For 20 crystals of space group P4/mmm, the bulk modulus, shear modulus and mean nearest-neighbour distance were computed with PBEsol in Quantum ESPRESSO. The table shows them.

```
crystal  bulk modulus (GPa)  shear modulus (GPa)  mean nearest-neighbour distance (Å)
NbWC2                 357.2                223.1                                 2.19
HfTa3C4               322.1                220.3                                 2.22
TiAlN2                274.1                194.0                                 2.06
ScZrN2                245.4                179.6                                 2.25
TaW2Mo                286.4                128.2                                 2.75
TaCo2Ag               233.5                109.6                                 2.59
LiNiO2                191.7                100.6                                 1.90
ZnNiAu2               174.1                 52.4                                 2.71
Y2SbP                  76.0                 47.2                                 2.94
La2PSe                 79.8                 44.5                                 2.99
La2SeS                 83.5                 39.2                                 2.96
HfAlPd2               167.0                 38.1                                 2.68
SrCaF4                 79.2                 37.0                                 2.40
HfTiH4                152.1                 35.4                                 1.94
Na2HF                  35.6                 25.5                                 2.34
Pb2SbF                 48.7                 21.8                                 2.71
Na4SeS                 27.1                 16.6                                 2.86
LiInSe                 29.3                 14.6                                 2.64
KNaI2                  14.4                  7.2                                 3.37
CsRbBr2                13.1                  6.2                                 3.52
```

- In most cases, the crystal with the higher shear modulus also has the higher bulk modulus.
- Compare Y2SbP with HfTiH4: shear modulus 47.2 GPa against 35.4 GPa, bulk modulus 76.0 GPa against 152.1 GPa. The shear modulus of Y2SbP is higher, and still its bulk modulus is lower.
- Of the crystals, 3 contain tantalum. Their mean bulk modulus is 280.7 GPa, that of the others 120.5 GPa.